Calculated work function and density of states near the Fermi level for films that contain niobium

Using the unnamed code and the HSE06 method, we computed the work function and density of states near the Fermi level for 7 films that contain niobium, and the table gathers them in one place. These calculations start from structures that had already been relaxed, using r2SCAN rather than the method applied here.

| crystal | crystal structure | film | work function (eV) | DOS within 0.2 eV of the Fermi level (states/eV per atom) |
|---|---|---|---|---|
| Nb8Au(101) | I4/mmm | 9.5 Å | 3.589 | 0.8 |
| Nb8Ru(101) | I4/mmm | 6.1 Å | 3.623 | 0.8 |
| Nb5W2(100) | I4/mmm | 8.0 Å | 3.713 | 0.7 |
| NbGe2(11-20) | P6_222 | 5.8 Å | 4.163 | 0.4 |
| TiNb2Mo3(110) | P4/mmm | 4.5 Å | 4.500 | 1.0 |
| Ta2NbW5(100) | I4/mmm | 6.8 Å | 4.867 | 0.7 |
| NbPt8(001) | I4/mmm | 7.8 Å | 5.250 | 0.8 |

Knowing the work function of a crystal here tells us little about its density of states near the Fermi level. The work function ranges from 3.589 eV for Nb8Au(101) up to 5.250 eV for NbPt8(001).